This table holds calculated change in volume per atom and distance to the site's neighbours for 19 point defects in crystals that contain nitrogen. I ran the calculations in UPET at the PET-MAD-S 1.6 level.

| crystal | crystal structure | defect | change in volume (%) | mean distance to neighbours (Å) |
|---|---|---|---|---|
| Nb2CN | R-3m | 25% Ti | −2.9 | 2.178 |
| TaNbCN | Pm | 25% O | −0.9 | 2.272 |
| ScInN2 | Pmmn | 12.5% Mg | −0.6 | 2.281 |
| Zr3Hf2TaN6 | P3m1 | 16.7% Nb | −0.4 | 2.258 |
| MoN | WC type | 25% W | −0.1 | 2.169 |
| Hf2Nb3WN6 | P3m1 | 16.7% Ta | −0.1 | 2.193 |
| NbN | WC type | 5.56% Ta | −0.1 | 2.222 |
| Zr2Hf2CN3 | R-3m | 8.33% O | 0.1 | 2.378 |
| TiMo3N4 | P-6m2 | O-doped, +1.5% biaxial strain in the (0001) plane, cell of 32 atoms | 0.1 | 2.279 |
| AlW2N | P6_3/mmc | C-doped, cell of 32 atoms | 0.2 | 2.168 |
| VN | WC type | 5.56% C | 0.4 | 2.065 |
| Ta2W2CN3 | Cmm2 | Nb-doped, cell of 32 atoms | 0.4 | 2.234 |
| TaMoN | P4/nmm | C-doped, cell of 24 atoms | 0.5 | 2.189 |
| Al5Ga3N8 | Cm | 6.25% C | 1.1 | 1.927 |
| Zr2HfTiN4 | Cmmm | 25% C | 1.5 | 2.242 |
| InN | wurtzite | 25% O | 1.8 | 2.209 |
| HfTi2CN2 | Immm | 10% Bi | 4.2 | 2.356 |
| Ti6CN5 | P2/m | 10% P | 4.4 | 2.294 |
| Hf3CN2 | P-3m1 | 16.7% Pb | 12.1 | 2.890 |

In these data the change in volume per atom shows no clear dependence on the distance to the site's neighbours. In this table the largest change in volume per atom belongs to Hf3CN2 with 16.7% Pb, with 12.1 %, and the smallest change in volume per atom to Nb2CN with 25% Ti, with −2.9 %.